**Calculated formation energy and effective electron mass for crystals of space group Pm**

Using VASP with PBE, we computed the formation energy and effective electron mass of 8 crystals of space group Pm. The table gives the values.

| crystal | formation energy (eV/atom) | electron mass (mₑ) |
|---|---|---|
| GaIn3P4 | -0.256 | 0.06 |
| ZnCdSeS | -0.666 | 0.10 |
| Zn3CdSe2S2 | -0.680 | 0.11 |
| GeSn2C3N8 | 0.760 | 0.23 |
| Cs3TlPb4Br12 | -1.307 | 0.64 |
| La2YScO6 | -3.455 | 0.66 |
| Nb3Al2GaN8 | -0.855 | 1.06 |
| Ca4Se3SO12 | -1.945 | 1.54 |

The highest formation energy in the table was found for GeSn2C3N8, at 0.760 eV/atom. The lowest formation energy was that of La2YScO6, at -3.455 eV/atom. Crystals with a larger effective electron mass mostly had a lower formation energy, though not in every case. GeSn2C3N8 and ZnCdSeS went against the tendency. The effective electron mass was larger for GeSn2C3N8 (0.23 mₑ) than for ZnCdSeS (0.10 mₑ), while the formation energy of GeSn2C3N8 (0.760 eV/atom) was higher than that of ZnCdSeS (-0.666 eV/atom).